### Calculated band gap and effective hole mass for crystals of space group Imm2

For 11 crystals of space group Imm2, the band gap and effective hole mass were calculated with PBE using SIESTA, and the results are collected below.

```
crystal     band gap (eV)  hole mass (mₑ)
Mg3Pb2SeS4           1.09            1.39
Ca3ZnO4              2.20            1.00
Al2In3P5             1.33            0.41
Al7As6P              1.50            0.37
BeCd2O3              0.51            0.35
Al2BAsP2             1.05            0.28
Al3As2P              1.51            0.26
MnZn2Te3             0.69            0.22
Cd5TeSe3S            0.50            0.18
Zn2CdTe3             0.95            0.17
SnPb4Te4Se           0.48            0.10
```

Crystals with a larger effective hole mass mostly have a larger band gap as well. Mg3Pb2SeS4 and Al3As2P go against this: Mg3Pb2SeS4 has an effective hole mass of 1.39 mₑ and Al3As2P one of 0.26 mₑ, but the band gap is 1.09 eV for Mg3Pb2SeS4 and 1.51 eV for Al3As2P, so that of Mg3Pb2SeS4 is smaller.

Likewise, BeCd2O3 does not follow the pattern relative to Zn2CdTe3. Its effective hole mass is larger (0.35 mₑ, compared with 0.17 mₑ for Zn2CdTe3), and yet its band gap of 0.51 eV is smaller than the value of 0.95 eV for Zn2CdTe3. Of all the crystals listed, Mg3Pb2SeS4 comes out with the largest effective hole mass (1.39 mₑ), while SnPb4Te4Se has the smallest (0.10 mₑ). For the 4 crystals that contain tellurium, the mean effective hole mass is 0.17 mₑ, while the other crystals average 0.58 mₑ.